## The band gap and effective hole mass of crystals that contain antimony, as calculated

Below, the band gap and effective hole mass are listed for 9 crystals that contain antimony. These values were obtained from calculations with LAK in VASP. The crystal structures had been relaxed with PBE before these calculations were made. The mean atomic mass in the table was not calculated but follows from the formula of each crystal. It should be kept in mind that these calculations do not establish whether every crystal listed can be made. Some are known only on paper.

```
crystal	mean atomic mass (u)	band gap (eV)	hole mass (mₑ)
Sr4Sb2O (I4/mmm)	87.1	1.4	0.329
Al3GaSb2As2 (Fmm2)	68.0	1.1	0.196
Al3In3SbAs2P3 (P31m)	65.8	1.1	0.243
Sn2BiSbO7 (Imma)	61.8	2.5	2.210
TaAg2SbO6 (R-3)	61.4	2.4	1.998
VBi2SbO8 (I-4)	59.9	2.8	1.330
Na2BiSbO4 (P1)	55.1	1.7	1.251
Al4SbAs2P (Cm)	51.3	1.5	0.278
Al5SbAs3P (R3m)	51.2	1.1	0.297
```

A tendency can be seen for the effective hole mass to be larger where the band gap is larger. Against this tendency, VBi2SbO8 has a larger band gap than Sn2BiSbO7 (2.8 eV against 2.5 eV) and still a smaller effective hole mass (1.330 mₑ against 2.210 mₑ).